Crystals that contain hydrogen: density, mean nearest-neighbour distance and formation energy

For 15 crystals that contain hydrogen the calculated density, mean nearest-neighbour distance and formation energy are given below. The calculations used SevenNet-l3i5 and were run in SevenNet. Unlike the other columns, the mean atomic mass is taken from the formula rather than calculated.

| crystal | density (g/cm³) | mean nearest-neighbour distance (Å) | mean atomic mass (u) | formation energy (eV/atom) |
|---|---|---|---|---|
| HfTiH2 (Pm) | 8.352 | 1.906 | 57.09 | -0.4237 |
| Li2Au3H6 (C2/m) | 7.335 | 1.764 | 55.53 | 0.0015 |
| ZrHf2Ti3H6 (Pm) | 7.219 | 1.911 | 49.82 | -0.4158 |
| ZrH (P4_2/mmc) | 5.782 | 2.053 | 46.12 | -0.4176 |
| Zr4H7O (P-43m) | 5.445 | 2.111 | 32.33 | -0.7551 |
| Cu2H3BrO3 (R-3m) | 4.162 | 1.358 | 28.67 | -0.7196 |
| TiH (P4_2/mmc) | 4.073 | 1.865 | 24.44 | -0.3694 |
| SrGeH2O4 (I-42d) | 4.010 | 1.465 | 28.28 | -1.8395 |
| GaSnH5 (Immm) | 3.950 | 1.734 | 27.64 | 0.2964 |
| CaNiH3 (cubic perovskite) | 3.852 | 1.910 | 20.36 | -0.4548 |
| Sr2CoH6 (Fm-3m) | 3.827 | 1.849 | 26.69 | -0.5071 |
| CaCuH3 (cubic perovskite) | 3.811 | 1.947 | 21.33 | -0.3097 |
| La2YH6F3 (R-3m) | 3.767 | 2.253 | 35.81 | -1.6953 |
| MgScHC (P4/mmm) | 2.969 | 2.133 | 20.57 | -0.3331 |
| NaHS (Pbcm) | 1.804 | 1.832 | 18.69 | -0.6821 |

The largest mean nearest-neighbour distance in the table belongs to La2YH6F3 (2.253 Å), the smallest to Cu2H3BrO3 (1.358 Å). Sorting by density does not bring the mean nearest-neighbour distances into any recognisable order. TiH and SrGeH2O4 are almost equal in density, at 4.073 g/cm³ and 4.010 g/cm³, but clearly apart in mean nearest-neighbour distance, at 1.865 Å and 1.465 Å.